# Table of maximum zone-centre phonon frequency without LO shift and c-axis Drude plasma energy for crystals that contain carbon

For 11 crystals that contain carbon, the maximum zone-centre phonon frequency without LO shift and c-axis Drude plasma energy were calculated with PBEsol using VASP 6.6.1, and the results are given below.

| crystal | max. phonon at Γ, no LO shift (cm⁻¹) | c-axis Drude plasma energy (eV) |
|---|---|---|
| TiWC (P3m1) | 689 | 1.92 |
| Zr2Nb2CN (P4mm) | 563 | 2.41 |
| WSiC2 (R3m) | 781 | 2.95 |
| TiC (rock salt) | 539 | 3.54 |
| CrC (WC type) | 631 | 4.77 |
| ZrNbC2 (P-3m1) | 616 | 5.02 |
| TiNbC2 (R-3m) | 712 | 5.82 |
| Ti2NbC2N (I4mm) | 659 | 5.85 |
| TaVMoC2 (R3m) | 675 | 6.11 |
| YC2 (I4/mmm) | 1645 | 7.90 |
| HfNb2CN2 (I4/mmm) | 629 | 8.14 |

At the upper end of the range of maximum zone-centre phonon frequency without LO shift lies YC2 with 1645 cm⁻¹. At the lower end lies TiC with 539 cm⁻¹. The c-axis Drude plasma energy and the maximum zone-centre phonon frequency without LO shift appear to be unrelated for the crystals listed here.